The following table contains the density and mean nearest-neighbour distance of 13 crystals of space group Pm. These values were obtained by calculation with PBEsol, run in VASP. The column of mean atomic mass followed from the formula alone and was not part of the calculated results.

```
crystal,density (g/cm³),mean nearest-neighbour distance (Å),mean atomic mass (u)
NiCuAgSn,9.77,2.6501,87
ScRh6C2S2,8.69,2.0944,68
Fe4CoNi,8.63,2.4080,57
ZrTaSi2,8.48,2.5329,82
CoNi2PdB4,8.06,1.9535,41
CoNiSiGe,7.39,2.2823,55
TaPSe2O2,5.73,2.0845,67
Cu4BiP3S4,5.10,2.2161,57
Al5InSb5As,4.45,2.6114,78
Al2Ga2AsPN2,4.32,2.0548,41
Si3Ge5,4.30,2.3994,56
Sr2AlGaSi2H2,3.75,2.1042,41
Si3Sn,3.63,2.3949,51
```

- The table showed a tendency for the mean atomic mass to be higher in crystals where the mean nearest-neighbour distance was larger.
- Compared with TaPSe2O2, Si3Sn had a larger mean nearest-neighbour distance, 2.3949 Å against 2.0845 Å, and yet a lower mean atomic mass, 51 u against 67 u, contrary to the tendency.
- Si3Ge5 and ScRh6C2S2 formed another exception. Even though Si3Ge5 showed a larger mean nearest-neighbour distance than ScRh6C2S2 (2.3994 Å and 2.0944 Å), the mean atomic mass calculated for Si3Ge5, 56 u, was lower than the 68 u calculated for ScRh6C2S2.
- With almost the same mean nearest-neighbour distance (2.0944 Å against 2.1042 Å), ScRh6C2S2 and Sr2AlGaSi2H2 still differed markedly in mean atomic mass (68 u against 41 u).